Results for point defects in crystals that contain silver: maximum shift of a host atom and density of states near the Fermi level

We calculate maximum shift of a host atom and density of states near the Fermi level for 6 point defects in crystals that contain silver with LDA, using VASP, and list them below.

```
crystal   crystal structure                                                             defect  max. shift of a host atom (Å)  DOS within 0.4 eV of the Fermi level (states/eV per atom)
AlAg                WC type                                Al-on-Ag antisite, cell of 36 atoms                           0.02                                                       0.29
MgAg                   R-3m                                   O interstitial, cell of 33 atoms                           0.18                                                       0.30
YInAg4                F-43m                                 Ag-on-Y antisite, cell of 24 atoms                           0.27                                                       0.33
Mg2Cu3Ag               R-3m                                       Mg vacancy, cell of 23 atoms                           0.32                                                       0.35
InAgAu3                P3m1  In-on-Au antisite (next to 3 Ag, 6 Au and 2 In), cell of 30 atoms                           0.57                                                       0.32
SrAg2Sn2             I4/mmm                                Sr-on-Sn antisite, cell of 25 atoms                           0.60                                                       0.35
```

A larger maximum shift of a host atom mostly goes with a higher density of states near the Fermi level. Compare the In-on-Au antisite in InAgAu3 with the Ag-on-Y antisite in YInAg4: the maximum shift of a host atom of the In-on-Au antisite in InAgAu3 is larger at 0.57 Å (against 0.27 Å), but its density of states near the Fermi level of 0.32 states/eV per atom is lower than the 0.33 states/eV per atom of the Ag-on-Y antisite in YInAg4.